Calculations with r2SCAN+rVV10 in the unnamed plane-wave code provided the mean nearest-neighbour distance, effective electron mass and effective hole mass for the 10 crystals that contain oxygen in the following table.

| crystal | structure | mean nearest-neighbour distance (Å) | electron mass (mₑ) | hole mass (mₑ) |
|---|---|---|---|---|
| InPO4 | I4_1/amd | 1.65 | 0.4 | 4.62 |
| ZrAl2PbO6 | R32 | 1.97 | 1.3 | 1.25 |
| Ba2CaTi4PbO12 | Fmm2 | 2.03 | 0.8 | 2.44 |
| BaCaTi2O6 | Pmm2 | 2.03 | 0.7 | 1.25 |
| BaTi2PbO6 | Pmm2 | 2.03 | 0.8 | 0.61 |
| MgZn2Sn5O8 | Pmm2 | 2.06 | 0.7 | 1.48 |
| Zn3Sn5O8 | P4mm | 2.06 | 0.8 | 1.55 |
| La2ScGaO6 | C2/m | 2.07 | 1.0 | 1.24 |
| ZnSn3O4 | Amm2 | 2.09 | 0.3 | 0.69 |
| La2ZrPbO6 | R32 | 2.18 | 1.7 | 2.09 |

In this set of crystals, the mean nearest-neighbour distance does not follow the effective electron mass in any clear way. At 1.7 mₑ, the effective electron mass of La2ZrPbO6 is the largest in the table, while ZnSn3O4 has the smallest, 0.3 mₑ.